## Surface energy and mean nearest-neighbour distance of films with (010) faces

For 6 films with (010) faces, surface energy and mean nearest-neighbour distance were calculated with MACE-MPA-0 using MACE and are tabulated below.

```
crystal	crystal structure	film	surface energy (J/m²)	mean nearest-neighbour distance (Å)
TiO2(010)	Pbcn	8.2 Å	0.7	1.8522
GaIn2Sb2As(010)	Imm2	6.6 Å	0.4	2.6740
CuAuSn8(010)	C222	5.9 Å	0.3	2.7860
BaScGa8(010)	C2/m	9.2 Å	0.5	2.6839
TiSi(010)	Cmmm	12.5 Å	1.2	2.6098
Al4GaAs5(010)	Cm	4.0 Å	0.6	2.4362
```

CuAuSn8(010) has the largest mean nearest-neighbour distance (2.7860 Å), TiO2(010) the smallest mean nearest-neighbour distance (1.8522 Å). In most cases a crystal with a higher surface energy has a smaller mean nearest-neighbour distance. Compared with GaIn2Sb2As(010), BaScGa8(010) has the higher surface energy (0.5 J/m² against 0.4 J/m²), yet its mean nearest-neighbour distance of 2.6839 Å is larger than the 2.6740 Å of GaIn2Sb2As(010).